**Crystals that contain palladium: calculated mean nearest-neighbour distance and density**

For 17 crystals that contain palladium we calculated the mean nearest-neighbour distance and density with PET-MAD-S 1.6, using UPET, and the results are collected in the table below. The mean atomic mass is not a result of the calculations but follows directly from the formula.

| crystal | structure | mean atomic mass (u) | mean nearest-neighbour distance (Å) | density (g/cm³) |
|---|---|---|---|---|
| ZnAl6Pd | Pmmm | 41.71 | 2.7147 | 4.6 |
| NiPdSi2 | Pmn2_1 | 55.32 | 2.3384 | 6.8 |
| Ag2PdH2 | I4/mmm | 64.84 | 1.8107 | 9.3 |
| NiPd2PtSi4 | Pm | 72.37 | 2.3747 | 8.5 |
| Pd3B | Pnma | 82.52 | 2.1486 | 10.7 |
| PdAs2 | Pa-3 | 85.42 | 2.4566 | 7.7 |
| MgPd3 | Cu3Au type | 85.89 | 2.7779 | 9.4 |
| Cs2Pd2PtS4 | Fmmm | 89.11 | 2.6506 | 5.4 |
| InCuPd2 | P-6m2 | 97.80 | 2.5937 | 9.1 |
| BaPd2As2 | I4/mmm | 100.00 | 2.7481 | 7.8 |
| InPd2Ge | C222 | 100.07 | 2.6146 | 9.6 |
| BaPdAs | P-6m2 | 106.22 | 2.8376 | 6.7 |
| In3Pd3Sn2 | R3m | 112.64 | 2.7722 | 8.7 |
| LuPd3 | Cu3Au type | 123.56 | 2.8651 | 12.3 |
| AuPd3 | Fm-3m | 129.06 | 2.7331 | 13.6 |
| AuPd | CsCl type | 151.69 | 2.7759 | 15.3 |
| PdBi | CsCl type | 157.70 | 3.0222 | 12.3 |

The mean nearest-neighbour distance tends to follow the mean atomic mass, being larger for most crystals whose mean atomic mass is higher. Pd3B and ZnAl6Pd go against this tendency: with a mean atomic mass of 82.52 u, Pd3B exceeds ZnAl6Pd (41.71 u) in this respect, yet its mean nearest-neighbour distance, 2.1486 Å, is smaller than that of ZnAl6Pd, 2.7147 Å. PdBi stands out with the largest mean nearest-neighbour distance, 3.0222 Å, whereas the smallest value, 1.8107 Å, is found for Ag2PdH2.